This brief covers 12 crystals of three elements. The densities in the table come from my PBE calculations in VASP 6.6.1. The mean atomic mass needs no calculation. It is fixed by the formula.

```
crystal	structure	density (g/cm³)	mean atomic mass (u)
ZrTa2C2	I4/mmm	11.93	95.4
PdPt3Se8	P2/m	7.20	110.3
Al2OsN3	R-3m	7.00	47.7
TaAgS2	P-4m2	6.88	88.2
Al5Co3Ni2	P1	6.02	42.9
Cr2MoSi6	C222	5.44	40.9
Sn2Bi2S	P4/mmm	4.51	137.5
Al3BSb2	I-4m2	3.92	55.9
Nb2GaP3	P4/mmm	3.53	58.1
Sc4BP3	Pm	3.38	35.4
SrAl3O2	P6mm	2.81	33.4
Li2AlO2	R-3m	2.31	14.6
```

For density, the range runs from 2.31 g/cm³ for Li2AlO2 up to 11.93 g/cm³ for ZrTa2C2. On the whole, the density follows the mean atomic mass: a higher mean atomic mass mostly comes with a higher density. Sn2Bi2S and Al2OsN3 do not fit the tendency. With 137.5 u against 47.7 u, Sn2Bi2S has the higher mean atomic mass, while its density of 4.51 g/cm³ is lower than the 7.00 g/cm³ of Al2OsN3. Sn2Bi2S is the less dense crystal despite its heavier atoms. The reason is its volume per atom, 50.6 Å³ compared with 11.3 Å³ for Al2OsN3, which more than offsets the extra mass.

PBE usually gives volumes slightly larger than measured, and so densities slightly too low.